The table below lists the longitudinal speed of sound, Poisson's ratio and elastic constant C44 of 7 crystals of two elements, which I calculated with rev-vdW-DF2 in Quantum ESPRESSO.

```
crystal,structure,longitudinal speed of sound (km/s),Poisson's ratio,C44 (GPa)
BN,wurtzite,16.00,0.1181,330.3
BN,zinc blende,15.98,0.1189,447.1
SiSe2,I-42d,3.43,0.2327,30.7
AlN,zinc blende,10.58,0.2462,179.9
PbTe,rock salt,3.08,0.2489,14.0
PbS,rock salt,3.62,0.2629,19.4
ZnO,P4_2/mnm,5.63,0.3861,30.2
```

The elastic constant C44 ranges from 14.0 GPa for PbTe to 447.1 GPa for BN (zinc blende). Elastic constant C44 and longitudinal speed of sound broadly move together. Most crystals with a higher elastic constant C44 also have a higher longitudinal speed of sound. An example against the trend: BN (zinc blende) has a higher elastic constant C44 than BN (wurtzite), 447.1 GPa compared with 330.3 GPa, and still a lower longitudinal speed of sound, 15.98 km/s compared with 16.00 km/s. Mean elastic constant C44: 319.1 GPa for the 3 crystals that contain nitrogen, 23.6 GPa for the others.